Defect formation energy, outward shift of the neighbours, gap between filled and empty levels and maximum shift of a host atom for a set of point defects in crystals that contain arsenic

Here you find 8 point defects in crystals that contain arsenic with their defect formation energy, outward shift of the neighbours, gap between filled and empty levels and maximum shift of a host atom, all calculated with PBE using VASP 6.6.1.

```
crystal      crystal structure                                                       defect  defect formation energy (eV)  mean outward shift of neighbours (Å)  gap between filled and empty levels (eV)  max. shift of a host atom (Å)
Al4Sb2AsP                  R3m                           As-on-P antisite, cell of 32 atoms                         0.073                                   0.1                                     0.437                            0.1
Ga4As3P                  P-43m                           As-on-P antisite, cell of 32 atoms                         0.102                                   0.1                                     0.462                            0.1
Al3GaAs3P                  R3m  Al-on-As antisite (next to 3 Al and 1 Ga), cell of 32 atoms                         2.960                                   0.1                                     0.000                            0.1
K4BeAsP                    R3m                           Be-on-P antisite, cell of 28 atoms                         4.474                                   0.1                                     0.356                            0.1
AlGaIn2As4                Pmm2                          In-on-Al antisite, cell of 32 atoms                         0.485                                   0.2                                     0.018                            0.2
YZnAsO                  P4/nmm                           Y-on-Zn antisite, cell of 32 atoms                        -0.119                                   0.1                                     0.000                            0.2
Ga4SbAs3                   R3m                   Ga vacancy (site 3 of 4), cell of 31 atoms                         2.649                                  -0.2                                     0.000                            0.3
Sb2As2Te5Se                 Cm                  As vacancy (next to 6 Te), cell of 29 atoms                         1.000                                   0.2                                     0.000                            0.4
```

- A mean gap between filled and empty levels of 0.314 eV holds for the 4 crystals that contain phosphorus, and one of 0.004 eV for all others.
- Crystals with a larger maximum shift of a host atom mostly have a smaller gap between filled and empty levels.
- Compare the In-on-Al antisite in AlGaIn2As4 with the Al-on-As antisite in Al3GaAs3P: with maximum shift of a host atom values of 0.2 Å and 0.1 Å, the maximum shift of a host atom of the In-on-Al antisite in AlGaIn2As4 is larger. Its gap between filled and empty levels, however, is larger, at 0.018 eV against 0.000 eV.

For the defect energies, the defects are neutral and any atom added or removed is exchanged with its pure element.